Formation energy and minimum direct gap of crystals that contain aluminium

Calculations with PBEsol in VASP give the formation energy and minimum direct gap for the 9 crystals that contain aluminium in the table below. The mean atomic mass is fixed by the composition, so it is given here without any calculation. It should be remembered that not all of these crystals are known to be makeable. Calculations of this kind cannot settle that, and some exist only on paper.

| crystal | structure | formation energy (eV/atom) | mean atomic mass (u) | minimum direct gap (eV) |
|---|---|---|---|---|
| V3Al3N8 | R3 | -0.9124 | 24.7 | 0.34 |
| LiScNbAlO6 | Pm | -2.9311 | 26.8 | 3.88 |
| GaAlN2 | I4_1/amd | -0.7747 | 31.2 | 2.20 |
| AlIn3O6 | R3 | -1.9936 | 46.7 | 1.83 |
| LiAlSe2 | I-42d | -1.0592 | 48.0 | 2.90 |
| La2YAlO6 | Fm-3m | -3.3120 | 49.0 | 2.88 |
| Al3In3AsP5 | P3m1 | -0.3394 | 54.6 | 0.84 |
| YAlAsP | Pmm2 | -0.6202 | 55.4 | 0.70 |
| AlInBAs3 | Imm2 | 0.0163 | 62.9 | 0.18 |

The minimum direct gap ranges from 0.18 eV for AlInBAs3 up to 3.88 eV for LiScNbAlO6. On the whole, the minimum direct gap is smaller where the formation energy is higher, although this is a tendency and not a strict rule.

One exception: Al3In3AsP5 has a higher formation energy than V3Al3N8 (-0.3394 eV/atom against -0.9124 eV/atom), while its minimum direct gap is larger (0.84 eV against 0.34 eV). If we take the 3 crystals that contain arsenic, their minimum direct gap averages 0.57 eV. For the rest of the table the average is 2.34 eV.